# Minimum optical phonon frequency, formation energy, product of resistivity and mean free path and mean nearest-neighbour distance across a set of crystals that contain titanium

The table below lists the minimum optical phonon frequency, formation energy, product of resistivity and mean free path and mean nearest-neighbour distance of 8 crystals that contain titanium. All values were calculated with PBEsol in GPAW.

```
crystal,min. optical phonon at Γ (cm⁻¹),formation energy (eV/atom),resistivity × mean free path (×10⁻¹⁶ Ω m²),mean nearest-neighbour distance (Å)
HfTiC2 (P4/mmm),226.7,-0.8804,25.2,2.2343
TiPt3 (Cu3Au type),107.3,-0.8698,35.6,2.7585
TiSi2 (Fddd),188.1,-0.6614,12.2,2.5259
Ti3AlC (Pm-3m),226.8,-0.6354,15.9,2.2424
TiH2 (fluorite),1168.5,-0.5910,10.6,1.8947
TiNiSb (half-Heusler),215.4,-0.5503,10.7,2.5402
TiAl3 (I4/mmm),202.8,-0.4069,14.5,2.7016
TiSi2 (fluorite),188.6,0.0953,7.7,2.5463
```

The largest product of resistivity and mean free path is found for TiPt3 and the smallest for TiSi2 (fluorite), with values of 35.6 ×10⁻¹⁶ Ω m² and 7.7 ×10⁻¹⁶ Ω m². As a rough trend, the product of resistivity and mean free path is smaller for crystals whose formation energy is higher. TiAl3 and TiH2 go against this tendency. TiAl3 has the higher formation energy of the two (-0.4069 eV/atom against -0.5910 eV/atom), but its product of resistivity and mean free path (14.5 ×10⁻¹⁶ Ω m²) is larger than that of TiH2 (10.6 ×10⁻¹⁶ Ω m²).